For 13 crystals of space group P2/c that contain oxygen, mean nearest-neighbour distance and lattice parameter b were calculated with PBE using VASP 6.6.1. The results are listed below.

| crystal | mean nearest-neighbour distance (Å) | b (Å) |
|---|---|---|
| Na3BiO4 | 2.2209 | 6.792 |
| ZrSnO4 | 2.0749 | 5.704 |
| ZnSnO3 | 2.0266 | 5.309 |
| NbBiO4 | 2.0058 | 5.738 |
| LaNbO4 | 2.0029 | 5.755 |
| LuTaO4 | 1.9830 | 5.755 |
| YNbO4 | 1.9782 | 5.487 |
| HfTiO4 | 1.9618 | 5.512 |
| ScNbO4 | 1.9525 | 5.754 |
| GeSnO4 | 1.9323 | 5.600 |
| HfGeO4 | 1.9311 | 5.475 |
| PtWO4 | 1.9189 | 6.051 |
| MgWO4 | 1.8941 | 5.752 |

At the top of the mean nearest-neighbour distance range is Na3BiO4 with 2.2209 Å. At the bottom is MgWO4 with 1.8941 Å. Knowing mean nearest-neighbour distance gives no clear indication of lattice parameter b for these crystals. Replacing one element by the next heavier one in its group raises mean nearest-neighbour distance each time: ScNbO4 1.9525 Å, YNbO4 1.9782 Å, LaNbO4 2.0029 Å.